We calculated the density, lattice parameter b and lattice parameter a of 13 crystals of space group Pmm2 that contain sulfur with r2SCAN+D3(BJ) as implemented in VASP, and the table that follows reports the values obtained.

```
crystal,density (g/cm³),b (Å),a (Å)
Nb2ReWS8,6.11,12.2279,3.2250
V2ReWS8,5.84,12.0967,3.1393
TaMoSn2S8,5.04,12.0381,3.4220
NbMo3S8,4.86,12.1654,3.2147
TaMo3S8,5.52,12.1950,3.2130
VMo3S8,4.68,12.1243,3.1694
NbWMo2S8,5.52,12.2022,3.2105
TaReSn2S8,5.70,11.9825,3.3867
TaWSn2S8,5.57,12.0600,3.4176
TiNbReWS8,5.79,12.0121,3.2718
W2Se3S,8.85,12.9393,3.2659
TaNbW2S8,6.66,12.2646,3.2425
VReMo2S8,5.49,11.8739,3.1828
```

In the present set, the density varies without any clear dependence on the lattice parameter a. The lattice parameter a of TaMoSn2S8, 3.4220 Å, is the largest in the set, whereas that of V2ReWS8, 3.1393 Å, is the smallest.